For 6 crystals that contain chlorine, the table gives the transverse speed of sound and minimum direct gap. These are calculated values, obtained with r2SCAN+D3(BJ) in GPAW.

```
crystal         structure  transverse speed of sound (km/s)  minimum direct gap (eV)
KCl             rock salt                             2.320                    5.980
CsCl            CsCl type                             1.757                    5.883
RbCl            rock salt                             1.750                    5.649
CsPbCl3  cubic perovskite                             1.624                    2.302
CsCl            rock salt                             1.373                    5.596
AgCl            rock salt                             1.211                    3.637
```

The transverse speed of sound is highest for KCl, with 2.320 km/s, and lowest for AgCl, with 1.211 km/s. On the whole, a larger minimum direct gap goes with a higher transverse speed of sound, but not in every case. The trend does not hold for CsCl (rock salt) and CsPbCl3. With 5.596 eV against 2.302 eV, CsCl (rock salt) has the larger minimum direct gap, and still its transverse speed of sound, at 1.373 km/s, is lower than that of CsPbCl3, at 1.624 km/s. Along KCl 2.320 km/s, RbCl 1.750 km/s, CsCl (rock salt) 1.373 km/s, where one element moves down its group and the rest stays the same, the transverse speed of sound goes down at every step.